Computed work function and surface energy for films that contain silicon

This entry collects 8 films that contain silicon. For each one I list the work function and surface energy, calculated in the unnamed plane-wave code at the r2SCAN+D3(BJ)-ATM level.

```json
[
  {"crystal": "Ti3MoSi2C6(100)", "crystal structure": "C2", "film": "14.5 Å", "work function (eV)": 3.8, "surface energy (J/m²)": 1.7},
  {"crystal": "ThCu2Si2(100)", "crystal structure": "I4/mmm", "film": "8.2 Å", "work function (eV)": 4.1, "surface energy (J/m²)": 1.9},
  {"crystal": "HfTiSi3Ge(100)", "crystal structure": "C2", "film": "4.3 Å", "work function (eV)": 4.1, "surface energy (J/m²)": 1.7},
  {"crystal": "WSiGe(110)", "crystal structure": "I4mm", "film": "11.6 Å", "work function (eV)": 4.3, "surface energy (J/m²)": 2.4},
  {"crystal": "TiWSi2Ge2(110)", "crystal structure": "F222", "film": "8.2 Å", "work function (eV)": 4.2, "surface energy (J/m²)": 2.2},
  {"crystal": "ThGaSi(100)", "crystal structure": "I-4m2", "film": "6.2 Å", "work function (eV)": 3.8, "surface energy (J/m²)": 1.4},
  {"crystal": "NbSiAs(100)", "crystal structure": "P4/nmm", "film": "6.9 Å", "work function (eV)": 4.5, "surface energy (J/m²)": 2.2},
  {"crystal": "RuSi(001)", "crystal structure": "P2_13", "film": "7.1 Å", "work function (eV)": 4.6, "surface energy (J/m²)": 2.6}
]
```

I see a tendency for the surface energy to be higher where the work function is larger. One exception is NbSiAs(100): its work function is larger than that of WSiGe(110) (4.5 eV against 4.3 eV), yet its surface energy is lower (2.2 J/m² against 2.4 J/m²).